Using MACE 0.3.16 with MACE-MPA-0, we calculated the outward shift of the neighbours and maximum shift of a host atom of 6 rubidium vacancies, and the results are collected in the table.

```
crystal  crystal structure                                                               defect  mean outward shift of neighbours (Å)  max. shift of a host atom (Å)
RbI              rock salt                                         Rb vacancy, cell of 31 atoms                                   0.1                          0.121
CsRb3H4              Pm-3m                                         Rb vacancy, cell of 31 atoms                                   0.2                          0.213
RbLuSe2               R-3m                                         Rb vacancy, cell of 27 atoms                                   0.0                          0.126
Rb                     hcp                                         Rb vacancy, cell of 35 atoms                                  -0.1                          0.065
RbH                 I4/mmm  Rb vacancy, −2% biaxial strain in the (001) plane, cell of 31 atoms                                   0.1                          0.232
RbYS2                 R-3m                                         Rb vacancy, cell of 27 atoms                                   0.0                          0.099
```

- Across the table, outward shift of the neighbours mostly increases along with maximum shift of a host atom, so a larger maximum shift of a host atom tends to mean a larger outward shift of the neighbours.
- For the Rb vacancy in RbLuSe2 (maximum shift of a host atom 0.126 Å, outward shift of the neighbours 0.0 Å) and the Rb vacancy in RbI (maximum shift of a host atom 0.121 Å, outward shift of the neighbours 0.1 Å), the tendency fails: the larger maximum shift of a host atom belongs to the Rb vacancy in RbLuSe2, yet its outward shift of the neighbours is smaller.
- The Rb vacancy in CsRb3H4 has the largest outward shift of the neighbours in the table, at 0.2 Å, and the Rb vacancy in Rb the smallest, at -0.1 Å.